### Change in volume per atom and distance to the site's neighbours across a set of point defects in crystals that contain gallium

This table covers 8 point defects in crystals that contain gallium. For each crystal it gives change in volume per atom and distance to the site's neighbours. The values come from LDA calculations run in the unnamed code.

```
crystal,crystal structure,defect,change in volume (%),mean distance to neighbours (Å)
Ga2BP3,Cc,"Se-doped, cell of 36 atoms",0.69,2.1175
GaAlP2,P-4m2,25% Fe,-3.50,2.1576
Y2Ga8Co,P4/mmm,6.25% In,1.72,2.9790
GaCuTeSe,I2_12_12_1,"Sb-doped, cell of 32 atoms",1.18,2.5178
Al2GaP3,P3m1,"Cd-doped, cell of 24 atoms",1.49,2.4762
Ga3InTeSe3,P3m1,"Sn-doped, cell of 32 atoms",1.23,2.6301
Al3Ga3Sb5As,Cm,"Te-doped, cell of 24 atoms",0.94,2.7195
Ga2InN3,P3m1,"Ge-doped, cell of 36 atoms",-1.85,1.8508
```

For Y2Ga8Co with 6.25% In, the distance to the site's neighbours is 2.9790 Å. No other crystal in the table reaches this value. At the other end, Ge-doped Ga2InN3 has the smallest distance to the site's neighbours, 1.8508 Å. Crystals with a larger change in volume per atom mostly have a larger distance to the site's neighbours as well. The tendency does not hold for every pair. For Cd-doped Al2GaP3, the change in volume per atom is larger than for Te-doped Al3Ga3Sb5As (1.49 % and 0.94 %), but the distance to the site's neighbours is smaller (2.4762 Å and 2.7195 Å).